## Formation energy, minimum optical phonon frequency and minimum direct gap of crystals that contain tungsten

Listed below are formation energy, minimum optical phonon frequency and minimum direct gap of 7 crystals that contain tungsten. Every value was calculated with PBEsol using VASP.

```
crystal    structure  formation energy (eV/atom)  min. optical phonon at Γ (cm⁻¹)  minimum direct gap (eV)
W3MoO12         Pmmm                      -2.127                             -382                     0.35
WMoO6           Pmm2                      -2.100                             -290                     0.57
WTeO6         P4/mmm                      -1.492                             -119                     1.16
Ba2SrWO6         R-3                      -2.852                               36                     3.03
W2MoO9         P-3m1                      -2.108                             -315                     0.51
Cu2WO4        spinel                      -1.227                               14                     0.74
Mg6WSeO12        R-3                      -2.334                              131                     3.01
```

With 131 cm⁻¹, Mg6WSeO12 has the highest minimum optical phonon frequency in the table, while W3MoO12 has the lowest, -382 cm⁻¹. In most cases, the minimum direct gap is larger where the minimum optical phonon frequency is higher.

Compare Cu2WO4 with WTeO6: Cu2WO4 has the higher minimum optical phonon frequency, 14 cm⁻¹ against -119 cm⁻¹, and still its minimum direct gap (0.74 eV) is smaller than that of WTeO6 (1.16 eV). For the 3 crystals that contain molybdenum, the mean minimum optical phonon frequency comes to -329 cm⁻¹. The other crystals give a mean of 16 cm⁻¹.

Negative values in the table of phonon frequencies are to be read as imaginary frequencies, and they show that the structure is not stable in this form.